Point defects in crystals that contain aluminium with their calculated change in volume per atom and density of states near the Fermi level

For each of 7 point defects in crystals that contain aluminium, the table shows the change in volume per atom and density of states near the Fermi level. These figures were computed with HSE06, using the unnamed plane-wave code.

| crystal | crystal structure | defect | change in volume (%) | DOS within 0.4 eV of the Fermi level (states/eV per atom) |
|---|---|---|---|---|
| AlNi | CsCl type | Si-doped, cell of 32 atoms | 1.2 | 0.26 |
| Nb2Al3Cu | P6_3/mmc | 16.7% Pd | 0.6 | 0.25 |
| Al2Cu | I4/mcm | 25% V | 2.9 | 0.41 |
| AlAs | NiAs type | Cd-doped, cell of 48 atoms | 1.2 | 0.21 |
| Al6Ni3PtRu2 | P4/mmm | 8.33% Ge | 0.5 | 0.24 |
| NbAlRu2 | Heusler | Cd-doped, cell of 32 atoms | 1.0 | 0.17 |
| Ti2AlC | P6_3/mmc | Hf-doped, cell of 32 atoms | 1.4 | 0.27 |

As a rule here, the change in volume per atom is larger in crystals whose density of states near the Fermi level is higher. Compare Nb2Al3Cu with 16.7% Pd with Cd-doped AlAs. With 0.25 states/eV per atom against 0.21 states/eV per atom, Nb2Al3Cu with 16.7% Pd has the higher density of states near the Fermi level. Its change in volume per atom, however, is smaller, at 0.6 % against 1.2 %. Al2Cu with 25% V has the highest density of states near the Fermi level in the table, 0.41 states/eV per atom. The lowest density of states near the Fermi level belongs to Cd-doped NbAlRu2, at 0.17 states/eV per atom.